### Comparison of sheets that contain nickel by mean nearest-neighbour distance and net spin moment per atom

Runs with PBE in VASP give the mean nearest-neighbour distance and net spin moment per atom of 14 sheets that contain nickel shown below.

| crystal | mean nearest-neighbour distance (Å) | net moment per atom (μB) |
|---|---|---|
| CoNiBr4 | 2.5582 | 0.833 |
| MnNiP2S6 | 2.1453 | 0.700 |
| NiI2 | 2.7412 | 0.667 |
| NiCl2 | 2.4022 | 0.667 |
| NiBr2 | 2.5508 | 0.667 |
| NiF2 | 2.0400 | 0.667 |
| CoNiTeSe | 2.3873 | 0.502 |
| ZnNiPCl | 2.2781 | 0.410 |
| CdNi3O4 | 1.9200 | 0.403 |
| NiPS3 | 2.1344 | 0.393 |
| CdNiO2 | 2.1095 | 0.375 |
| NiBi2Te2S2 | 2.7742 | 0.281 |
| CrNiBr6 | 2.4758 | 0.261 |
| TiCdNiTe4 | 2.7552 | 0.035 |

- At the top in mean nearest-neighbour distance stands NiBi2Te2S2 with 2.7742 Å, at the bottom CdNi3O4 with 1.9200 Å.
- Sorted by mean nearest-neighbour distance, the crystals show no clear pattern in net spin moment per atom.
- The net spin moment per atom of NiI2, 0.667 μB, differs clearly from that of NiBi2Te2S2, 0.281 μB, although their mean nearest-neighbour distances are close (2.7412 Å and 2.7742 Å).